Computed density and maximum atomic spin moment of crystals of space group Pnma

Calculations with PBEsol in Quantum ESPRESSO supply the density and maximum atomic spin moment of 8 crystals of space group Pnma, and the table collects the results.

| crystal | density (g/cm³) | max. spin moment of an atom (μB) |
|---|---|---|
| LiFePO4 | 3.661 | 3.33 |
| LiFeNO4 | 3.691 | 3.29 |
| LiFeAsO4 | 4.336 | 3.35 |
| YMnO3 | 5.807 | 3.23 |
| MnB | 6.747 | 1.73 |
| FeCoP | 7.707 | 1.67 |
| Fe3C | 8.229 | 1.79 |
| Co2Ge | 9.537 | 0.60 |

- LiFeAsO4 stands out with a maximum atomic spin moment of 3.35 μB, the largest in the table, while the maximum atomic spin moment of Co2Ge, at 0.60 μB, is the smallest.
- As a tendency, the crystals whose density is higher show a smaller maximum atomic spin moment, even if a few do not fit.
- A counterexample is provided by LiFeAsO4, whose density of 4.336 g/cm³ is higher than the 3.661 g/cm³ of LiFePO4, while its maximum atomic spin moment (3.35 μB) is nevertheless larger than the 3.33 μB of LiFePO4.
- Averaged over the 4 crystals that contain oxygen, the maximum atomic spin moment comes to 3.30 μB. The remaining crystals give a mean of 1.45 μB.

Calculations of this kind do not show whether all of these crystals can actually be made, and some of them exist only on paper.